**Density and lattice parameter a across crystals with the cubic perovskite structure that contain oxygen**

For 8 crystals with the cubic perovskite structure that contain oxygen we have calculated the density and lattice parameter a with MACE-MPA-0+D3(BJ), using MACE, and the results are collected in the following table. The mean atomic mass in the table is not a result of the calculations but follows directly from the formula.

| crystal | density (g/cm³) | mean atomic mass (u) | a (Å) |
|---|---|---|---|
| LiNbO3 | 3.91 | 29.57 | 3.976 |
| CaZrO3 | 4.20 | 35.86 | 4.140 |
| SrSnO3 | 6.20 | 50.87 | 4.083 |
| LaGaO3 | 7.25 | 51.33 | 3.888 |
| AlBiO3 | 8.72 | 56.79 | 3.781 |
| PbTiO3 | 8.17 | 60.61 | 3.950 |
| SrHfO3 | 7.46 | 62.82 | 4.119 |
| GaBiO3 | 9.31 | 65.34 | 3.877 |

The table suggests that the lattice parameter a generally runs against the density: crystals whose density is higher mostly have a lattice parameter a that is smaller. SrHfO3 is one case that doesn't fit. Its density of 7.46 g/cm³ is higher than the 3.91 g/cm³ of LiNbO3. Its lattice parameter a of 4.119 Å is larger than the 3.976 Å of LiNbO3. In the table, CaZrO3 has the largest lattice parameter a and AlBiO3 the smallest, with values of 4.140 Å and 3.781 Å respectively.